## Formation energy and minimum direct gap of crystals of three elements

I calculated the formation energy and minimum direct gap of 10 crystals of three elements with HSE06, running VASP, and set out the values in the table below.

```
crystal                    formation energy (eV/atom)  minimum direct gap (eV)
In2GeTe (I-42d)                               -0.2214                     0.39
RbCdF3 (cubic perovskite)                     -2.5610                     6.78
Sc2TeS2 (Immm)                                -1.8919                     2.21
B2SbP (P-4m2)                                  0.0550                     1.27
BaAgP (P6_3/mmc)                              -0.8420                     1.13
HgPbSe2 (P-4m2)                               -0.3139                     1.34
TlPbBr3 (Pnma)                                -1.0345                     3.70
LaAuTe2 (Pnnm)                                -1.1594                     2.18
LaLuS3 (Pnma)                                 -2.3482                     3.49
RbReO4 (I4_1/a)                               -1.7831                     5.90
```

The minimum direct gap ranges from 0.39 eV for In2GeTe to 6.78 eV for RbCdF3. On the whole, crystals with a higher formation energy have a smaller minimum direct gap, although there are exceptions. A counterexample: TlPbBr3 (formation energy -1.0345 eV/atom, minimum direct gap 3.70 eV) and Sc2TeS2 (formation energy -1.8919 eV/atom, minimum direct gap 2.21 eV). The formation energy of TlPbBr3 is higher, yet its minimum direct gap is larger.